# Calculated band gap and effective electron mass of crystals that contain lithium

In the table, 14 crystals that contain lithium are listed together with their band gap and effective electron mass, obtained from LDA (VWN) calculations performed in FLEUR MaX-R8.1. The geometries were taken from an earlier relaxation with PBE. The mean atomic mass listed for each crystal is fixed by its formula rather than computed.

| crystal | structure | mean atomic mass (u) | band gap (eV) | electron mass (mₑ) |
|---|---|---|---|---|
| LiAlO2 | R-3m | 16.5 | 6.112 | 0.51 |
| Li3Al2GaO6 | C2/m | 20.0 | 4.887 | 0.52 |
| Li2SnF6 | P-31m | 27.4 | 4.817 | 0.79 |
| NaLiBrCl | R3m | 36.3 | 4.135 | 0.37 |
| Li6CdO4 | P4_2/nmc | 19.8 | 2.674 | 0.54 |
| Na5Li3O4 | P-43m | 16.6 | 2.550 | 0.40 |
| LiCdF3 | cubic perovskite | 35.3 | 2.361 | 0.48 |
| Na7LiO4 | P-43m | 19.3 | 2.012 | 0.34 |
| Li2TaNbO6 | P4/m | 38.4 | 1.946 | 0.44 |
| Li6HgO4 | P4_2/nmc | 27.8 | 1.799 | 0.54 |
| Li2TaSbO6 | P4/m | 41.3 | 1.543 | 0.35 |
| Li2NbBiO6 | R-3 | 41.2 | 1.218 | 0.77 |
| LiCuS | P6_3/mmc | 34.2 | 0.709 | 0.15 |
| LiBiO3 | R-3c | 52.8 | 0.509 | 0.53 |

An inverse relation between band gap and mean atomic mass is observed: a larger band gap mostly goes with a lower mean atomic mass. A counterexample is NaLiBrCl, whose band gap (4.135 eV) is larger than that of Na7LiO4 (2.012 eV) but whose mean atomic mass (36.3 u) is higher than the value for Na7LiO4 (19.3 u). With LDA (VWN), band gaps are generally obtained smaller than in measurements.